### Calculated minimum direct gap, minimum optical phonon frequency and density for crystals that contain arsenic

We calculate the minimum direct gap, minimum optical phonon frequency and density of 11 crystals that contain arsenic with PBEsol, using the unnamed plane-wave code, and collect the results below.

| crystal | structure | minimum direct gap (eV) | min. optical phonon at Γ (cm⁻¹) | density (g/cm³) |
|---|---|---|---|---|
| FeAs2 | Pnnm | 0.468 | 129 | 7.765 |
| AlIn4As3P2 | I-4m2 | 0.370 | 45 | 4.956 |
| Ga3As2P | I-4m2 | 0.836 | 72 | 4.958 |
| Al5GaAs6 | P3m1 | 1.269 | 42 | 3.967 |
| Ba8As4H2O | I4/mmm | 0.562 | −149 | 5.276 |
| Ag3AsO4 | R3c | 0.379 | 36 | 6.765 |
| Ga3AlAs4 | P-43m | 0.748 | 72 | 4.899 |
| Al2Ga4As3P3 | P3m1 | 0.982 | 42 | 4.201 |
| Al2In3SbAs4 | Cm | 0.250 | 45 | 5.019 |
| Zn2SiGeAs4 | I-4 | 0.622 | 69 | 5.053 |
| Al5AsP4 | I-4 | 1.825 | 134 | 2.651 |

A higher density usually goes with a smaller minimum direct gap in this set. Compare FeAs2 and Al2In3SbAs4. The density of FeAs2 is higher, 7.765 g/cm³ against 5.019 g/cm³, yet its minimum direct gap of 0.468 eV is larger than the 0.250 eV of Al2In3SbAs4.

A negative frequency in the phonon table stands for an imaginary frequency. An imaginary mode means the structure is not stable in this form. Calculations like these leave open whether every listed crystal can be made, and some exist only on paper.